Density, band gap and lattice parameter a in a set of crystals of space group P2_13 that contain selenium

Each row is one of 9 crystals of space group P2_13 that contain selenium. The density, band gap and lattice parameter a come from calculations with r2SCAN. The program was VASP 6.6.1.

<table>
<tr><th>crystal</th><th>density (g/cm³)</th><th>band gap (eV)</th><th>a (Å)</th></tr>
<tr><td>IrSbSe</td><td>10.794</td><td>1.5</td><td>6.2299</td></tr>
<tr><td>PtSnSe</td><td>10.330</td><td>0.6</td><td>6.3210</td></tr>
<tr><td>PdBiSe</td><td>9.533</td><td>0.0</td><td>6.5013</td></tr>
<tr><td>RhSbSe</td><td>8.372</td><td>0.9</td><td>6.2222</td></tr>
<tr><td>NbPdSe</td><td>8.001</td><td>0.0</td><td>6.1362</td></tr>
<tr><td>PdSbSe</td><td>7.824</td><td>0.0</td><td>6.3887</td></tr>
<tr><td>PdAsSe</td><td>7.457</td><td>0.0</td><td>6.1433</td></tr>
<tr><td>RhPSe</td><td>7.154</td><td>1.4</td><td>5.8248</td></tr>
<tr><td>PdSeS</td><td>6.410</td><td>0.0</td><td>6.0851</td></tr>
</table>

The largest lattice parameter a belongs to PdBiSe, with 6.5013 Å. The smallest lattice parameter a belongs to RhPSe, with 5.8248 Å. Compare the lattice parameter a with the density. In most cases the crystal whose lattice parameter a is larger also has the higher density. PdBiSe is an exception. Its lattice parameter a is larger than that of IrSbSe (6.5013 Å against 6.2299 Å). Yet its density is lower: 9.533 g/cm³ against 10.794 g/cm³. Down one group of the periodic table the lattice parameter a climbs step by step: PdAsSe 6.1433 Å, PdSbSe 6.3887 Å, PdBiSe 6.5013 Å.